Density of states near the Fermi level, density and lattice parameter a across a set of crystals with the fluorite structure

Below, 8 crystals with the fluorite structure are compared by their density of states near the Fermi level, density and lattice parameter a, each calculated with PBEsol as implemented in Quantum ESPRESSO 7.5.

\begin{tabular}{lrrr}
\hline
crystal & DOS within 0.2 eV of the Fermi level (states/eV per atom) & density (g/cm³) & a (Å) \\
\hline
MgH2 & 0.1 & 1.66 & 4.7217 \\
RuGe2 & 0.8 & 8.13 & 5.8593 \\
NbH2 & 0.3 & 6.85 & 4.5148 \\
TaH2 & 0.4 & 13.40 & 4.4929 \\
CoMo2 & 1.3 & 9.17 & 5.6635 \\
VH2 & 0.5 & 4.87 & 4.1640 \\
VF2 & 0.7 & 4.49 & 5.0864 \\
NiRu2 & 1.6 & 10.25 & 5.5295 \\
\hline
\end{tabular}

- The density of states near the Fermi level spans from 0.1 states/eV per atom for MgH2 up to 1.6 states/eV per atom for NiRu2.
- Looking down the table, the crystals with a higher density of states near the Fermi level mostly show a larger lattice parameter a as well.
- Still, there are departures from the trend, such as VH2 and MgH2. Here VH2 has the higher density of states near the Fermi level, at 0.5 states/eV per atom against 0.1 states/eV per atom, while its lattice parameter a is smaller, at 4.1640 Å against 4.7217 Å.
- NiRu2 and RuGe2 also go against the tendency. With 1.6 states/eV per atom, NiRu2 has the higher density of states near the Fermi level of the two (RuGe2: 0.8 states/eV per atom), but its lattice parameter a of 5.5295 Å is smaller than the 5.8593 Å found for RuGe2.
- Taken as a group, the 4 crystals that contain hydrogen show a mean density of states near the Fermi level of 0.3 states/eV per atom. For the remaining crystals the mean is 1.1 states/eV per atom.